## Computed band gaps for a set of crystals of three elements

We start with 10 crystals of three elements. Their band gaps were calculated with LDA in CP2K, and the table shows the results. The structures themselves come from an earlier relaxation with PBEsol, not from the method used for the properties. Unlike the other columns, the mean atomic mass needs no calculation of this kind, since it is fixed by the formula.

```
crystal                band gap (eV)  mean atomic mass (u)
Al6PN5 (P3m1)                   0.00                  21.9
MgAgAs (half-Heusler)           0.00                  69.0
Al6FeMo (C2/m)                  0.00                  39.2
Mg2AsO5 (Pnnm)                  0.00                  25.4
Al2Fe3Si3 (P-1)                 0.20                  38.2
B3AsN2 (I-4m2)                  0.75                  22.6
Pb3SeS2 (P31m)                  0.99                 127.4
AlInO3 (R3c)                    2.35                  38.0
NaGaO2 (R-3m)                   3.11                  31.2
MgTiO3 (R-3)                    3.54                  24.0
```

In this table the band gap and the mean atomic mass show no clear relation to each other. The 4 crystals that contain oxygen have a mean band gap of 2.25 eV, while the rest average 0.32 eV.